# Poisson's ratio, isotopically pure lattice thermal conductivity at 300 K and maximum zone-centre phonon frequency without LO shift across crystals of four elements

For 6 crystals of four elements we calculated the Poisson's ratio, isotopically pure lattice thermal conductivity at 300 K and maximum zone-centre phonon frequency without LO shift with PBEsol in the unnamed code, and the results are gathered in the table below.

| crystal | structure | Poisson's ratio | lattice thermal conductivity at 300 K, single isotopes (W/(m K)) | max. phonon at Γ, no LO shift (cm⁻¹) |
|---|---|---|---|---|
| AlGa4As2P3 | R3m | 0.2489 | 28.0 | 439.3 |
| Zn2AlCuS4 | I-42m | 0.3160 | 15.6 | 429.6 |
| GaCuHg2S4 | I-4 | 0.3488 | 1.7 | 337.5 |
| In6SbAs3P2 | P3m1 | 0.3028 | 9.2 | 309.6 |
| AlAgHg2Te4 | I-42m | 0.3466 | 1.3 | 292.7 |
| MgCd3Te2Se2 | P3m1 | 0.3643 | 4.0 | 270.5 |

The maximum zone-centre phonon frequency without LO shift ranges from 270.5 cm⁻¹ for MgCd3Te2Se2 up to 439.3 cm⁻¹ for AlGa4As2P3. Crystals with a higher isotopically pure lattice thermal conductivity at 300 K mostly have a higher maximum zone-centre phonon frequency without LO shift as well, although the trend is not strict. In6SbAs3P2 and GaCuHg2S4 break the pattern: In6SbAs3P2 has the higher isotopically pure lattice thermal conductivity at 300 K of the two (9.2 W/(m K) versus 1.7 W/(m K)), and still its maximum zone-centre phonon frequency without LO shift (309.6 cm⁻¹) is lower than that of GaCuHg2S4 (337.5 cm⁻¹). The 3 crystals that contain aluminium have a mean maximum zone-centre phonon frequency without LO shift of 387.2 cm⁻¹, while the others average 305.9 cm⁻¹.